The calculations cover 12 crystals that contain palladium. They were run with PW91 in GPAW. The table collects the resulting density, volume per atom and density of states near the Fermi level.

\begin{tabular}{lrrr}
\hline
crystal & density (g/cm³) & volume per atom (Å³) & DOS within 0.2 eV of the Fermi level (states/eV per atom) \\
\hline
K2PdF4 (I4/mmm) & 3.468 & 17.83 & 0.24 \\
Li3Pd (I4/mmm) & 3.552 & 14.87 & 0.30 \\
Al2Pd (antifluorite) & 5.069 & 17.51 & 0.39 \\
NiPdSi (half-Heusler) & 7.519 & 14.22 & 0.66 \\
PdTe2 (CdI2 type) & 7.969 & 25.12 & 0.49 \\
AuPdSnSb (P3m1) & 10.053 & 22.46 & 0.41 \\
InAuPdSb (P3m1) & 10.177 & 22.03 & 0.36 \\
Pd2Ge (P6\_3/mmc) & 10.287 & 15.36 & 0.56 \\
FePd3 (Cu3Au type) & 10.574 & 14.73 & 0.84 \\
PdPtSi (half-Heusler) & 11.558 & 15.78 & 0.48 \\
FeNiPdPt (Pmmm) & 12.608 & 13.70 & 0.85 \\
NiPdPtRu (Pmmm) & 13.699 & 13.98 & 1.63 \\
\hline
\end{tabular}

A higher density of states near the Fermi level usually means a higher density in this table. The link is a tendency, not an exact one. One exception is NiPdSi against InAuPdSb. NiPdSi has the higher density of states near the Fermi level (0.66 states/eV per atom against 0.36 states/eV per atom). Yet its density is lower: 7.519 g/cm³ against 10.177 g/cm³. Likewise, compare Pd2Ge with PdPtSi. The density of states near the Fermi level of Pd2Ge is 0.56 states/eV per atom, and that of PdPtSi is 0.48 states/eV per atom. The higher density of states near the Fermi level belongs to Pd2Ge. The density of Pd2Ge is nevertheless lower, with 10.287 g/cm³ against 11.558 g/cm³. The density of states near the Fermi level is highest for NiPdPtRu (1.63 states/eV per atom). It is lowest for K2PdF4 (0.24 states/eV per atom). Consider the 3 crystals that contain nickel. Their density of states near the Fermi level averages 1.05 states/eV per atom. For all other crystals, the average is 0.45 states/eV per atom.